### Crystals of space group Pm: formation energies

The table lists the formation energies of 15 crystals of space group Pm, calculated with PBE+D3(BJ) in GPAW 26.7.0. The mean atomic mass in the table is taken from the chemical formula, not from the calculations.

```
crystal         mean atomic mass (u)  formation energy (eV/atom)
Ti4Te2Se5S                      72.8                     −0.9349
WMo3Te2S6                       76.6                     −0.7789
W2Mo2Se3S5                      79.7                     −0.8524
TiSnP2I2                        80.4                     −0.4024
TaSnSe2S2                       87.0                     −0.6772
Re3WSe5S3                      102.8                     −0.3881
SnTeSe                         108.4                     −0.2276
Nb4Te7Se                       112.0                     −0.4701
Hf4TeSe6S                      112.3                     −1.3101
WTeS                           114.5                     −0.3826
NbPtTe2Se2                     116.9                     −0.4100
Bi3Sb4AsTe6Se6                 121.4                     −0.2232
WMoTe3Se                       123.6                     −0.2334
Bi4Sb4Te6Se5S                  125.8                     −0.2719
GaInBi4Sb2Te12                 139.8                     −0.1867
```

Crystals with a higher formation energy tend to have a higher mean atomic mass. The tendency does not hold for TiSnP2I2 and Hf4TeSe6S. The formation energy of TiSnP2I2 is higher, −0.4024 eV/atom against −1.3101 eV/atom, but its mean atomic mass, 80.4 u, is lower than that of Hf4TeSe6S, 112.3 u. Although TiSnP2I2 and NbPtTe2Se2 differ little in formation energy, with −0.4024 eV/atom and −0.4100 eV/atom, the mean atomic mass is 80.4 u for TiSnP2I2 and 116.9 u for NbPtTe2Se2. Of the crystals listed, GaInBi4Sb2Te12 has the highest formation energy (−0.1867 eV/atom) and Hf4TeSe6S the lowest formation energy (−1.3101 eV/atom).